# Results for crystals of space group Pm: maximum atomic spin moment and band gap

For 6 crystals of space group Pm, the table shows maximum atomic spin moment and band gap. These are results of HSE06 calculations run in VASP. The structures had been relaxed beforehand with PBE.

| crystal | max. spin moment of an atom (μB) | band gap (eV) |
|---|---|---|
| Li4Mn3FeAs4O16 | 4.61 | 2.492 |
| TiV2WO8 | 1.69 | 0.000 |
| Ti2WMoC2N2 | 0.80 | 0.000 |
| NaLiMn2Se4 | 4.36 | 0.000 |
| Mn2ZnCdSe4 | 4.51 | 1.521 |
| Mn2ZnCdS4 | 4.50 | 2.038 |

Crystals with a larger maximum atomic spin moment mostly have a larger band gap as well. Mn2ZnCdSe4 and Mn2ZnCdS4 are an exception. The maximum atomic spin moment of Mn2ZnCdSe4, 4.51 μB, exceeds that of Mn2ZnCdS4, 4.50 μB, yet the band gap of Mn2ZnCdSe4 is smaller: 1.521 eV against 2.038 eV.